We calculate effective electron mass and mean nearest-neighbour distance for 8 single layers with PBE+D3(BJ), running SIESTA, and list the results below.

```
crystal   electron mass (mₑ)  mean nearest-neighbour distance (Å)
InS                     0.24                                 2.56
GaInS2                  0.22                                 2.46
BiSb3Te6                0.10                                 3.05
Sb2Se3                  0.15                                 2.87
SbAsTe2S                0.10                                 2.83
GaIn5Se6                0.18                                 2.64
Bi4Te3S3                0.14                                 2.88
BiSbTe3                 0.10                                 3.05
```

Among these crystals, 3 contain indium. Their effective electron mass averages 0.21 mₑ, while the rest average 0.12 mₑ. The mean nearest-neighbour distance and the effective electron mass tend to move in opposite directions: a larger mean nearest-neighbour distance usually comes with a smaller effective electron mass. Compare Bi4Te3S3 with SbAsTe2S: the mean nearest-neighbour distance of Bi4Te3S3 is larger (2.88 Å against 2.83 Å), and still its effective electron mass is larger, at 0.14 mₑ against 0.10 mₑ.